The table below lists the distance to the site's neighbours and maximum gap near the Fermi level of 9 point defects in crystals that contain oxygen, as calculated with PBE in VASP.

```
crystal    crystal structure                                          defect  mean distance to neighbours (Å)  max. gap near the Fermi level (eV)
ZrTiPb2O6               P4mm                                         16.7% P                            2.575                                 0.8
ZnO                rock salt                      Sb-doped, cell of 54 atoms                            2.283                                 0.6
MgZnO2                  P3m1  25% Sb, −1% biaxial strain in the (0001) plane                            2.260                                 2.2
ZnSnO3                   R32                       N-doped, cell of 40 atoms                            2.173                                 0.5
Ta3NbO10                  Cm                                           10% N                            2.033                                 0.6
Mg5ZnO6                 P2/m                      Al-doped, cell of 48 atoms                            1.998                                 3.4
ScAlO3                   R3c                                          25% Co                            1.958                                 1.9
MgSiO3                   R32                      Al-doped, cell of 40 atoms                            1.932                                 4.8
SiO2                      C2                                          25% Ga                            1.841                                 5.1
```

The maximum gap near the Fermi level and the distance to the site's neighbours move in opposite directions in most cases, though not in every pair of crystals. One departure concerns ZrTiPb2O6 with 16.7% P and N-doped ZnSnO3. With a maximum gap near the Fermi level of 0.8 eV, ZrTiPb2O6 with 16.7% P exceeds N-doped ZnSnO3 (0.5 eV), while its distance to the site's neighbours, at 2.575 Å, is larger than that of N-doped ZnSnO3, at 2.173 Å.

Another such case is that of MgZnO2 with 25% Sb and Ta3NbO10 with 10% N. The maximum gap near the Fermi level of MgZnO2 with 25% Sb, 2.2 eV, is larger than that of Ta3NbO10 with 10% N, 0.6 eV, whereas the distance to the site's neighbours of MgZnO2 with 25% Sb (2.260 Å) is larger than that of Ta3NbO10 with 10% N (2.033 Å). Within this set, the largest distance to the site's neighbours belongs to ZrTiPb2O6 with 16.7% P (2.575 Å), while the smallest distance to the site's neighbours is found for SiO2 with 25% Ga (1.841 Å).